Table of minimum direct gap, ionisation energy and electron affinity: films that contain selenium

Values: minimum direct gap, ionisation energy and electron affinity of 19 films that contain selenium, obtained from PBEsol calculations run in GPAW with local orbitals.

| crystal | crystal structure | film | minimum direct gap (eV) | ionisation energy (eV) | electron affinity (eV) |
|---|---|---|---|---|---|
| Bi2Sb2Te5Se(010) | Cm | 8.6 Å | 0.53 | 4.5 | 4.13 |
| Zn3SeS2(11-20) | P3m1 | 3.9 Å | 2.94 | 6.0 | 3.06 |
| Cd5Se2S3(110) | – | 10 Å, Se at the surface | 1.40 | 5.7 | 4.32 |
| GaAuTeSe(11-20) | R3m | 8.6 Å | 0.88 | 4.9 | 4.07 |
| NaInTeSe(100) | C2/m | 4.0 Å | 2.29 | 5.8 | 3.68 |
| Pb6SeS5(10-10) | P-3m1 | 7.3 Å | 0.93 | 5.0 | 4.12 |
| GeSe2(110) | Pa-3 | 4.8 Å | 0.84 | 4.8 | 3.98 |
| Zn5Se2S3(110) | – | 10 Å, Se at the surface | 2.15 | 5.7 | 3.55 |
| PbSe(001) | rock salt | 12.3 Å | 0.88 | 4.4 | 3.49 |
| Pb3SeS2(010) | Immm | 12.0 Å | 1.06 | 4.4 | 3.33 |
| MgSe(110) | zinc blende | 8.4 Å | 2.75 | 6.4 | 3.66 |
| GaAgTeSe(11-20) | P3m1 | 3.8 Å | 1.72 | 5.6 | 3.86 |
| CdSe(10-10) | wurtzite | 7.5 Å | 1.38 | 5.7 | 4.37 |
| Pb2SeS(11-20) | R-3m | 4.2 Å | 1.78 | 4.7 | 3.07 |
| GaCuSe2(110) | I-42d | 7.9 Å | 1.15 | 5.0 | 3.81 |
| ZnCdTeSe(11-20) | P3m1 | 8.5 Å | 1.63 | 5.5 | 3.85 |
| BeSe(110) | zinc blende | 9.1 Å | 4.19 | 6.0 | 1.80 |
| MgHgTeSe(11-20) | P3m1 | 8.9 Å | 1.31 | 5.7 | 4.40 |
| Hg2SeS(110) | – | 9 Å, S at the surface | 0.62 | 5.6 | 4.94 |

At the extremes of minimum direct gap stand BeSe(110) with 4.19 eV and Bi2Sb2Te5Se(010) with 0.53 eV. Crystals with a larger minimum direct gap mostly have a higher ionisation energy as well. Pb2SeS(11-20) goes against this: its minimum direct gap is larger than that of Hg2SeS(110) (1.78 eV against 0.62 eV), yet its ionisation energy is lower (4.7 eV against 5.6 eV). A further exception concerns Pb3SeS2(010) and GeSe2(110). Although the minimum direct gap of Pb3SeS2(010) is larger (1.06 eV against 0.84 eV), its ionisation energy is lower (4.4 eV against 4.8 eV).